**Crystals that contain potassium: calculated volume per atom, elastic constant C11 and elastic constant C12**

This table collects calculated volume per atom, elastic constant C11 and elastic constant C12 for 8 crystals that contain potassium, obtained with MACE-MPA-0 in MACE.

```
crystal   structure  volume per atom (Å³)  C11 (GPa)  C12 (GPa)
KLaV2O6      P4/mmm                  12.0     239.29     133.92
KVO2         P4/mmm                  13.1     171.46      75.50
KTe2O6        Fd-3m                  16.1     159.63      66.13
KBa2BrO6      Fm-3m                  15.5     152.32      32.16
K2SrC2O6       R-3m                  15.7     100.20      37.20
KAlGeO4        P6_3                  16.1      89.53      28.19
RbKCu2O3       R-3m                  25.5      79.92      59.09
KHgAs3O6         R3                  20.5      24.38      18.62
```

The values of elastic constant C12 span from 133.92 GPa for KLaV2O6 down to 18.62 GPa for KHgAs3O6. In general, the elastic constant C11 is higher where the elastic constant C12 is higher. An exception appears when RbKCu2O3 is compared with KBa2BrO6. With an elastic constant C12 of 59.09 GPa against 32.16 GPa, RbKCu2O3 has the higher elastic constant C12, while its elastic constant C11 (79.92 GPa) is lower than that of KBa2BrO6 (152.32 GPa).